For each of the 12 crystals of space group R3m that contain phosphorus below, the lattice parameter a and c-axis lattice thermal conductivity at 300 K were calculated with PET-OMat-S, using UPET 0.3.1.

| crystal | a (Å) | c-axis lattice thermal conductivity at 300 K (W/(m K)) |
|---|---|---|
| In7As6P | 4.3533 | 17.79 |
| Al4Sb3P | 4.2773 | 13.70 |
| Ga4SbAs2P | 4.1065 | 10.51 |
| Al4SbAs2P | 4.0917 | 15.15 |
| Ga7Sb2As2P3 | 4.0825 | 7.98 |
| Ga7As6P | 4.0432 | 19.51 |
| Al7As6P | 4.0303 | 38.74 |
| Al4As3P | 4.0124 | 34.77 |
| Al2Ga3P5 | 3.8944 | 28.69 |
| Ga3B2P5 | 3.6162 | 20.27 |
| AlBP2 | 3.5297 | 65.49 |
| B7Sb2As2P3 | 3.4271 | 48.11 |

AlBP2 has the highest c-axis lattice thermal conductivity at 300 K in the table, at 65.49 W/(m K), while Ga7Sb2As2P3 has the lowest, at 7.98 W/(m K). As a rule, though not always, a larger lattice parameter a comes with a lower c-axis lattice thermal conductivity at 300 K. The tendency does not hold for In7As6P and Ga7Sb2As2P3. Although In7As6P has a larger lattice parameter a (4.3533 Å, against 4.0825 Å for Ga7Sb2As2P3), its c-axis lattice thermal conductivity at 300 K of 17.79 W/(m K) is higher than the 7.98 W/(m K) of Ga7Sb2As2P3. Crystals that contain boron, of which there are 3, have a mean c-axis lattice thermal conductivity at 300 K of 44.62 W/(m K). The rest average 20.76 W/(m K). Moving one element down its group gives the series Al7As6P 38.74 W/(m K), Ga7As6P 19.51 W/(m K), In7As6P 17.79 W/(m K). The c-axis lattice thermal conductivity at 300 K goes down at each step.